### Crystals of space group Pmm2: density, minimum optical phonon frequency and transverse speed of sound

This table contains 13 crystals of space group Pmm2 with their density, minimum optical phonon frequency and transverse speed of sound, calculated with MACE-MPA-0 in MACE.

```
crystal      density (g/cm³)  min. optical phonon at Γ (cm⁻¹)  transverse speed of sound (km/s)
TiMoN2                  7.26                            195.2                               4.5
Hg4Te2SeS               7.35                             22.0                               1.4
MnFeNi6                 8.54                            127.5                               3.1
AlAg6Sb                 8.86                             48.2                               1.4
Co11Rh                  9.23                             72.8                               3.2
NiCu2Ag3Sn2             9.25                             24.0                               1.6
Co3Cu3Sn2               9.30                             82.4                               2.2
FeNi2Rh                 9.41                            126.7                               3.2
Fe5Ni4AgPt2            10.89                             77.2                               2.7
CuRu3                  11.38                            101.7                               3.2
FeNiPdPt               12.54                             73.0                               2.6
AlPt2Mo                14.20                             56.4                               2.4
PtIrRuW                18.91                             92.5                               2.8
```

Across the listed crystals, transverse speed of sound and density vary without a clear connection.